**Crystals that contain copper: extinction coefficients at 589 nm**

For 8 crystals that contain copper, the table gives the extinction coefficients at 589 nm. These are calculated values, obtained with r2SCAN in VASP. The atomic positions and cell shapes come from an earlier relaxation with PBEsol. Unlike the other columns, the mean atomic mass needs no calculation of this kind, since the formula alone fixes it.

```
crystal,structure,mean atomic mass (u),extinction coefficient at 589 nm
ZrZnCuAgSe4,I-4,80,0.6
CuInS2,I-42d,61,0.7
ZrZnCu2Se4,I-42m,75,0.8
Cu2HgSnS4,I-4,72,0.9
Cu2HgSnSe4,I-4,95,1.2
Cu2HgSnTe4,I-4,120,1.4
TiAlCu6,Pmm2,57,3.2
CuAg,P4/mmm,86,3.4
```

- We find no clear connection between the mean atomic mass and the extinction coefficient at 589 nm of these crystals.
- Splitting the table in two, we find a mean extinction coefficient at 589 nm of 0.9 for the 3 crystals that contain selenium and of 1.9 for the rest.
- Of all the crystals in the table, CuAg has the highest extinction coefficient at 589 nm, 3.4, and ZrZnCuAgSe4 the lowest, 0.6.
- The series Cu2HgSnS4 0.9, Cu2HgSnSe4 1.2, Cu2HgSnTe4 1.4 differs in one element only, taken from successive rows of one group. The extinction coefficient at 589 nm rises at every step.